**Point defects in crystals that contain tin: change in volume per atom and distance to the site's neighbours**

This table brings together 16 point defects in crystals that contain tin and their change in volume per atom and distance to the site's neighbours. The numbers come from PET-OMAD-S calculations run in UPET 0.3.1.

| crystal | crystal structure | defect | change in volume (%) | mean distance to neighbours (Å) |
|---|---|---|---|---|
| HfSnS4 | P2_1 | Sb-doped, cell of 24 atoms | 11.502 | 2.5377 |
| Si5Ge4Sn | Imm2 | 20% Ga | 1.528 | 2.4260 |
| Si3GeSnC3 | Pm | 8.33% B | 0.876 | 1.9979 |
| SnO2 | Pbcn | 3.12% F | 0.678 | 2.2302 |
| Nb3Sn | Pm-3n | Hf-doped, cell of 32 atoms | 0.575 | 3.0794 |
| Si4GeSn3 | P3m1 | 16.7% In | -0.056 | 2.5945 |
| Si3Sn | R-3m | In-doped, cell of 32 atoms | -0.057 | 2.5223 |
| Ge3Sn | P-6m2 | 12.5% In | -0.193 | 2.6173 |
| Ge7Sn | P3m1 | In-doped, cell of 32 atoms | -0.252 | 2.5661 |
| SiGeSn2 | R-3m | 12.5% Ga | -0.265 | 2.5739 |
| GeSn | zinc blende | 12.5% P | -0.382 | 2.6465 |
| TiCd2SnO6 | R3 | In-doped, cell of 40 atoms | -0.504 | 2.2145 |
| Ge3Sn3N8 | Pm | Ga-doped, cell of 28 atoms | -1.676 | 1.8999 |
| Si2Sn | C2/m | 25% As | -2.253 | 2.6261 |
| Cu2ZnSnSe4 | I-4 | B-doped, cell of 32 atoms | -4.783 | 2.1146 |
| Si7GeSn2 | Cm | 14.3% B | -8.486 | 2.1496 |

Looking down the distance to the site's neighbours column, the largest value belongs to Hf-doped Nb3Sn (3.0794 Å) and the smallest to Ga-doped Ge3Sn3N8 (1.8999 Å). We looked for a connection between the change in volume per atom and the distance to the site's neighbours in these data, but there is no clear one.